### Formation energy, mean nearest-neighbour distance and band gap of crystals of space group I-4m2

The following formation energy, mean nearest-neighbour distance and band gap values were obtained from VASP 6.6.1 calculations with r2SCAN. The set comprised 8 crystals of space group I-4m2. Unlike the other columns, the mean atomic mass came directly from the composition.

| crystal | mean atomic mass (u) | formation energy (eV/atom) | mean nearest-neighbour distance (Å) | band gap (eV) |
|---|---|---|---|---|
| GeSb2Se4 | 90 | -0.14 | 2.8216 | 0.000 |
| Hg5TeS4 | 126 | -0.18 | 2.6073 | 0.000 |
| Sc2AgAsSe2 | 72 | -1.13 | 2.6019 | 1.278 |
| Al5As3P2 | 42 | -0.67 | 2.4114 | 1.761 |
| Zn5TeS4 | 58 | -0.86 | 2.3768 | 1.561 |
| Sc3Ga5N8 | 37 | -1.04 | 1.9897 | 2.494 |
| ZrSi2C3 | 31 | -0.13 | 1.9580 | 0.548 |
| ZrHf5Si2O16 | 54 | -3.65 | 1.8921 | 4.485 |

In most cases, the crystals with the higher mean atomic mass also showed the larger mean nearest-neighbour distance. The trend did not hold for ZrHf5Si2O16 compared with Sc3Ga5N8. Although ZrHf5Si2O16 had the higher mean atomic mass (54 u versus 37 u), its mean nearest-neighbour distance (1.8921 Å) was smaller than that of Sc3Ga5N8 (1.9897 Å). GeSb2Se4 came out with the largest mean nearest-neighbour distance, 2.8216 Å. At the other end, ZrHf5Si2O16 gave 1.8921 Å.